The table below lists the Debye temperature, lattice parameter c and mean nearest-neighbour distance of 8 crystals of space group P6_3/mmc, all calculated with LDA in VASP.

| crystal | elastic Debye temperature (K) | c (Å) | mean nearest-neighbour distance (Å) |
|---|---|---|---|
| BaAgAs | 252.3 | 8.7810 | 2.8748 |
| SrAgAs | 282.1 | 8.1665 | 2.8038 |
| CaAgAs | 297.9 | 7.5390 | 2.7355 |
| InCuO2 | 344.1 | 11.4281 | 1.8941 |
| GaCuO2 | 489.0 | 11.3192 | 1.8617 |
| NaTaO2 | 545.3 | 11.3818 | 2.1677 |
| LiTaO2 | 551.4 | 10.2948 | 2.0870 |
| AlCuO2 | 637.4 | 11.1802 | 1.8491 |

The Debye temperature spans from 252.3 K for BaAgAs up to 637.4 K for AlCuO2. On the whole, a higher Debye temperature goes with a smaller mean nearest-neighbour distance in this table. For NaTaO2 and InCuO2 the tendency does not hold. With 545.3 K, the Debye temperature of NaTaO2 is higher than the 344.1 K of InCuO2, yet its mean nearest-neighbour distance, 2.1677 Å, is larger than 1.8941 Å. Another counterexample is provided by LiTaO2 and GaCuO2. With 551.4 K, LiTaO2 has a higher Debye temperature than GaCuO2, which has 489.0 K, but the mean nearest-neighbour distance of LiTaO2, 2.0870 Å, is larger than that of GaCuO2, 1.8617 Å. The Debye temperature decreases steadily through CaAgAs 297.9 K, SrAgAs 282.1 K, BaAgAs 252.3 K, where a single element descends its group. A mean Debye temperature of 513.4 K is found for the 5 crystals that contain oxygen, compared with 277.4 K for the others.